Here, 11 point defects in crystals that contain arsenic are listed with their change in volume per atom and distance to the site's neighbours. Each value was computed with PET-OMat-S in UPET 0.3.1.

```
crystal      crystal structure                                               defect  change in volume (%)  mean distance to neighbours (Å)
Ga2AsN                    P3m1                            O-doped, cell of 32 atoms                  −5.1                             2.08
AlGa2As3                    Cm  12.5% Zn, −1.6% biaxial strain in the (10-10) plane                  −0.1                             2.45
Al5GaAs6                    Cm                            S-doped, cell of 36 atoms                  −0.3                             2.50
AlIn3As4                 P-43m                           Ti-doped, cell of 32 atoms                  −0.9                             2.52
Cd3As2                P4_2/nmc                            P-doped, cell of 40 atoms                  −0.6                             2.59
In4As3P                     Cm                                             16.7% Si                  −0.5                             2.61
Ga4In2As3P3               P3m1                           Sn-doped, cell of 36 atoms                   0.3                             2.61
GaInAs2                    R3m   14.3% Sn, +0.8% biaxial strain in the (0001) plane                   0.3                             2.66
AlInAs2                    R3m                                               25% Cd                  −0.5                             2.67
Ga3In4AsP6                  Cm                           Sn-doped, cell of 28 atoms                   2.7                             2.68
Al3Ga2Sb4As                R3m                                               25% Hg                   1.4                             2.83
```

When the change in volume per atom is larger, the distance to the site's neighbours is usually larger too. The trend does not hold for AlGa2As3 with 12.5% Zn and P-doped Cd3As2. AlGa2As3 with 12.5% Zn has a change in volume per atom of −0.1 %, while P-doped Cd3As2 has −0.6 %. However, AlGa2As3 with 12.5% Zn has a distance to the site's neighbours of 2.45 Å, which is smaller than the 2.59 Å of P-doped Cd3As2. The table spans values of the distance to the site's neighbours from 2.08 Å to 2.83 Å. The top value is found for Al3Ga2Sb4As with 25% Hg. The bottom value is found for O-doped Ga2AsN.